### Calculated volume per atom, minimum optical phonon frequency and maximum zone-centre phonon frequency without LO shift for crystals of three elements

The table below lists the volume per atom, minimum optical phonon frequency and maximum zone-centre phonon frequency without LO shift of 15 crystals of three elements, all calculated with PBEsol in GPAW.

| crystal | volume per atom (Å³) | min. optical phonon at Γ (cm⁻¹) | max. phonon at Γ, no LO shift (cm⁻¹) |
|---|---|---|---|
| InTlSe2 (I4/mcm) | 26.97 | 18 | 229.3 |
| Ga5CuS8 (P-42m) | 20.39 | 71 | 395.4 |
| AlNi3C (Pm-3m) | 10.41 | 110 | 670.4 |
| CsBrO3 (R3m) | 19.74 | 71 | 774.7 |
| NbCoSb (half-Heusler) | 17.08 | 200 | 234.8 |
| Al5As4P (I-4) | 22.45 | 111 | 406.3 |
| MgIn2S4 (spinel) | 22.17 | 51 | 345.9 |
| YAlO3 (I4/mcm) | 10.03 | −177 | 794.7 |
| MgZnO2 (Pmc2_1) | 11.86 | 95 | 547.3 |
| MnCdSe2 (P3m1) | 26.25 | 37 | 214.6 |
| V2GeC (C2/m) | 11.87 | 89 | 734.8 |
| GaIn5Bi6 (P-4m2) | 28.49 | 24 | 126.7 |
| BaMgGe (half-Heusler) | 31.75 | 148 | 177.2 |
| Sr2SbF (P4/mmm) | 28.67 | 50 | 177.6 |
| NaSbO3 (P4/mbm) | 11.57 | 99 | 779.8 |

In most cases, a higher maximum zone-centre phonon frequency without LO shift goes together with a smaller volume per atom. One deviation concerns CsBrO3 and MgZnO2, where the maximum zone-centre phonon frequency without LO shift is higher for CsBrO3 (774.7 cm⁻¹, compared with 547.3 cm⁻¹ for MgZnO2) but the volume per atom of CsBrO3 (19.74 Å³) is larger than that of MgZnO2 (11.86 Å³). Across the table, the maximum zone-centre phonon frequency without LO shift ranges from 126.7 cm⁻¹ for GaIn5Bi6 to 794.7 cm⁻¹ for YAlO3. For the phonon frequencies tabulated here, negative values correspond to imaginary modes. Such modes indicate that this form of the structure is not stable.